### Computed values for point defects in crystals that contain cadmium: change in volume per atom and distance to the site's neighbours

The change in volume per atom and distance to the site's neighbours of 15 point defects in crystals that contain cadmium are shown below. They were computed with UPET at the PET-MAD-S 1.6 level.

```
crystal     crystal structure                                                             defect  change in volume (%)  mean distance to neighbours (Å)
Cd3HgTe4                  R3m                                                             25% As                -5.922                           2.6534
CdHg2Te3                   C2                                                           8.33% Cl                -2.974                           2.7014
CdPbTeSe                  R3m                   25% Au, −0.5% biaxial strain in the (0001) plane                -1.581                           2.9419
Cd                        hcp                                         Ag-doped, cell of 36 atoms                -1.226                           3.0938
CdSnP2                    R3m                                         Ag-doped, cell of 28 atoms                -1.169                           2.4473
CdPb4SeS4                  Cm                                                            12.5% P                -0.529                           2.8610
CdTe                      R3m                    12.5% Cl, +1% biaxial strain in the (111) plane                -0.285                           2.9167
MgZn2CdO4                Pmm2  In-doped, −3% biaxial strain in the (100) plane, cell of 32 atoms                -0.246                           2.0586
Zn5CdTe6                   Cm                                                             20% Li                 0.331                           2.7001
Cd3Hg2SeS4                R3m                                                             25% In                 0.809                           2.5485
Zn4CdS5                 I-4m2                                                             25% Li                 0.962                           2.4360
TiCd                   P4/nmm                                                           5.56% Pb                 1.185                           3.0956
Cd2Sn2AsP3                 C2                                                           8.33% Se                 1.216                           2.7389
MgCd2S3                Pmn2_1                                                           16.7% Sb                 4.607                           2.7817
CdAs2                  I4_122                                                             25% Bi                 7.412                           2.8815
```

The change in volume per atom of CdAs2 with 25% Bi is 7.412 %. This is the largest value in the table. The change in volume per atom of Cd3HgTe4 with 25% As is the smallest, at -5.922 %. The distance to the site's neighbours does not follow the change in volume per atom in any clear way here. Averaged over the 3 crystals that contain mercury, the change in volume per atom is -2.696 %. Averaged over the others, it is 0.890 %.